Computed density, volume per atom and formation energy of crystals of space group P-6m2 that contain selenium

Listed are 9 crystals of space group P-6m2 that contain selenium with their density, volume per atom and formation energy, all calculated with PBE as implemented in VASP. PBE usually gives volumes slightly larger than measured, and so densities slightly too low.

| crystal | density (g/cm³) | volume per atom (Å³) | formation energy (eV/atom) |
|---|---|---|---|
| K2SeO | 2.6 | 27.49 | -0.8803 |
| Cd2TeSe | 6.7 | 26.56 | -0.3311 |
| Mn4Te3Se | 6.3 | 22.36 | -0.2220 |
| BaSrZr2Se6 | 5.1 | 28.51 | -1.5396 |
| Na6SeC | 2.0 | 23.24 | 0.1194 |
| TaCdSe2 | 7.8 | 24.06 | -0.5826 |
| ZrTaSe2 | 8.2 | 21.82 | -0.5133 |
| LiCuAu2Se2 | 9.9 | 17.38 | -0.1158 |
| FeNiTeSe | 7.6 | 17.48 | -0.0730 |

Crystals with a larger volume per atom mostly have a lower formation energy, though not without exception. Compare Na6SeC with ZrTaSe2: the volume per atom is 23.24 Å³ against 21.82 Å³, while the formation energy is 0.1194 eV/atom against -0.5133 eV/atom, so the formation energy of Na6SeC is higher despite its larger volume per atom. BaSrZr2Se6 has the largest volume per atom in the table (28.51 Å³), and LiCuAu2Se2 has the smallest volume per atom (17.38 Å³).